**Worked example on crystals that contain zinc: shear modulus, bulk modulus and band gap**

The values in the table were not taken from experiment but calculated with PBEsol in Quantum ESPRESSO: they gave the shear modulus, bulk modulus and band gap of 10 crystals that contain zinc.

| crystal | shear modulus (GPa) | bulk modulus (GPa) | band gap (eV) |
|---|---|---|---|
| Zn3CdO4 (R-3m) | 60.17 | 176.5 | 0.29 |
| Zn2AgAu (Heusler) | 27.48 | 133.8 | 0.00 |
| MgZnF4 (I4_1md) | 42.21 | 105.0 | 4.61 |
| ZnCdO2 (P-4m2) | 24.42 | 125.9 | 0.00 |
| Mg3ZnSe3S (P4/mmm) | 45.73 | 73.5 | 0.00 |
| Y2ZnHg (Heusler) | 31.26 | 71.6 | 0.00 |
| Mg3ZnSe2S2 (P4/mmm) | 48.32 | 74.9 | 0.00 |
| ZnHg3S4 (P-43m) | 18.85 | 64.4 | 0.00 |
| MgZnO2 (P4/nmm) | 93.93 | 173.1 | 2.00 |
| Zn2GaPN4 (I-4) | 104.36 | 196.9 | 2.45 |

The table showed a tendency for the bulk modulus to be higher in crystals whose shear modulus was higher. Comparing Mg3ZnSe3S with Zn2AgAu gave a counterexample. The shear modulus of Mg3ZnSe3S, 45.73 GPa, was higher than that of Zn2AgAu, 27.48 GPa, whereas its bulk modulus, 73.5 GPa, was lower than the 133.8 GPa found for Zn2AgAu. Averaged over the 3 crystals that contain sulfur, the bulk modulus was 70.9 GPa. The remaining crystals averaged 140.4 GPa. With PBEsol, calculated band gaps tend to come out smaller than the measured values.